## The band gap, mean nearest-neighbour distance, ionisation energy and surface energy of films with (110) faces that contain tellurium from calculation

We calculated the band gap, mean nearest-neighbour distance, ionisation energy and surface energy of 10 films with (110) faces that contain tellurium with r2SCAN, using VASP, and collected the results in the table below.

| crystal | crystal structure | film | band gap (eV) | mean nearest-neighbour distance (Å) | ionisation energy (eV) | surface energy (J/m²) |
|---|---|---|---|---|---|---|
| Cs2Te3(110) | Cmc2_1 | 13.7 Å | 1.031 | 3.20 | 4.10 | 0.148 |
| MgPb2Te2Se(110) | I4mm | 6.3 Å | 1.000 | 2.83 | 4.71 | 0.156 |
| Pb2TeSe(110) | P4mm | 12.7 Å | 1.103 | 2.92 | 4.69 | 0.167 |
| HgCdTe2(110) | Pmc2_1 | 4.0 Å | 1.593 | 2.77 | 5.38 | 0.171 |
| SnPbTe2(110) | P4/mmm | 12.7 Å | 0.839 | 3.00 | 4.32 | 0.171 |
| PbTe(110) | rock salt | 13.7 Å | 1.101 | 3.08 | 4.92 | 0.295 |
| ZnTe(110) | zinc blende | 17.5 Å | 2.066 | 2.62 | 5.41 | 0.326 |
| MgTe(110) | zinc blende | 6.9 Å | 2.730 | 2.74 | 5.93 | 0.406 |
| Pb3TeSe2(110) | P2/m | 3.8 Å | 0.563 | 2.83 | 4.37 | 0.458 |
| Cd2TeSe(110) | Pmn2_1 | 8.0 Å | 1.303 | 2.61 | 5.62 | 0.536 |

Across the table, the ionisation energy and the band gap mostly increased together. One deviation concerned Pb3TeSe2(110) and Cs2Te3(110). Although Pb3TeSe2(110) had the higher ionisation energy, with 4.37 eV against 4.10 eV, its band gap (0.563 eV) was smaller than that of Cs2Te3(110) (1.031 eV).